For 7 crystals of two elements, the longitudinal speed of sound, mean nearest-neighbour distance and shear modulus were calculated with r2SCAN, using the unnamed code, and the results are collected in the following table.

| crystal | structure | longitudinal speed of sound (km/s) | mean nearest-neighbour distance (Å) | shear modulus (GPa) |
|---|---|---|---|---|
| CaCd | CsCl type | 3.72 | 3.3057 | 21 |
| Ba3P | P6_3/mcm | 2.27 | 3.1416 | 5 |
| Y4Se3 | R-3m | 4.74 | 2.8622 | 38 |
| VSi2 | P6_222 | 9.25 | 2.4715 | 163 |
| Ge3C | P-4m2 | 6.08 | 2.1667 | 78 |
| TiB | I4_1/amd | 10.26 | 2.1006 | 202 |
| TcO3 | ReO3 type | 9.33 | 1.8665 | 127 |

Of the crystals listed, TiB has the highest shear modulus, at 202 GPa, and Ba3P the lowest shear modulus, at 5 GPa. In general, the shear modulus increases with the longitudinal speed of sound, although the correspondence is not strict. TcO3 departs from this tendency. Its longitudinal speed of sound is higher than that of VSi2 (9.33 km/s against 9.25 km/s), yet its shear modulus is lower (127 GPa against 163 GPa).